Films with (101) faces: electron affinity, ionisation energy and minimum direct gap

In the table, 9 films with (101) faces are given with their electron affinity, ionisation energy and minimum direct gap, which were obtained from HSE06@PBE calculations in GPAW 26.7.0. All structures had been relaxed beforehand, with PBEsol.

| crystal | crystal structure | film | electron affinity (eV) | ionisation energy (eV) | minimum direct gap (eV) |
|---|---|---|---|---|---|
| BeO(101) | P4_2/mnm | 11.6 Å | 1.3 | 8.6 | 7.252 |
| BaSrCl4(101) | P4/mmm | 4.1 Å | 1.8 | 8.0 | 6.266 |
| LiMgN(101) | P4_2/mmc | 8.6 Å | 1.9 | 4.0 | 2.152 |
| ZrO2(101) | P4_2/nmc | 8.8 Å | 2.2 | 8.0 | 5.882 |
| SiO2(101) | rutile | 11.3 Å | 2.6 | 8.4 | 5.771 |
| InTlSe2(101) | I4/mcm | 10.4 Å | 3.3 | 5.1 | 1.881 |
| NaGaTe2(101) | I4/mcm | 10.4 Å | 3.8 | 5.3 | 1.709 |
| Zr5S2O8(101) | – | 15 Å, S at the surface | 4.2 | 7.7 | 3.540 |
| PtS(101) | – | 9 Å, S at the surface | 4.9 | 6.2 | 1.389 |

The largest electron affinity in the table is found for PtS(101) (4.9 eV), the smallest for BeO(101) (1.3 eV). A tendency can be seen for the electron affinity to be smaller in crystals whose minimum direct gap is larger. This does not hold for every pair. SiO2(101) has a larger minimum direct gap than LiMgN(101) (5.771 eV against 2.152 eV), but a larger electron affinity (2.6 eV against 1.9 eV).